## Calculated maximum atomic spin moment and maximum gap near the Fermi level of point defects in crystals that contain oxygen

Calculations with AM05 in SIESTA gave the maximum atomic spin moment and maximum gap near the Fermi level shown here for 9 point defects in crystals that contain oxygen. The calculations used structures previously relaxed with PBEsol.

```
crystal    crystal structure                        defect  max. spin moment of an atom (μB)  max. gap near the Fermi level (eV)
Ca2Mn3O8                C2/m    Sb-doped, cell of 26 atoms                              2.68                               0.454
MgMn4O6                  P-1    Ru-doped, cell of 33 atoms                              4.24                               0.272
ZrHf2TiO8                 Pm                       6.25% N                              0.52                               1.705
MgSc2O4               spinel  Sc vacancy, cell of 27 atoms                              0.45                               3.632
NiO                     R-3m   O vacancy, cell of 27 atoms                              1.19                               0.265
Sc2AlGaO6                 R3    Pb-doped, cell of 40 atoms                              0.25                               1.888
HfSnO4                I4_1md                       12.5% N                              0.82                               0.566
V2ZnO6                    C2  Zn vacancy, cell of 35 atoms                              0.25                               2.566
ZnCdSn2O6                 R3    Al-doped, cell of 40 atoms                              0.10                               1.332
```

Across the table, the maximum gap near the Fermi level ranges from 0.265 eV for the O vacancy in NiO to 3.632 eV for the Sc vacancy in MgSc2O4. A larger maximum atomic spin moment mostly goes with a smaller maximum gap near the Fermi level in this set. An exception is the Sc vacancy in MgSc2O4: its maximum atomic spin moment is larger than that of Al-doped ZnCdSn2O6 (0.45 μB against 0.10 μB), but its maximum gap near the Fermi level is larger (3.632 eV against 1.332 eV).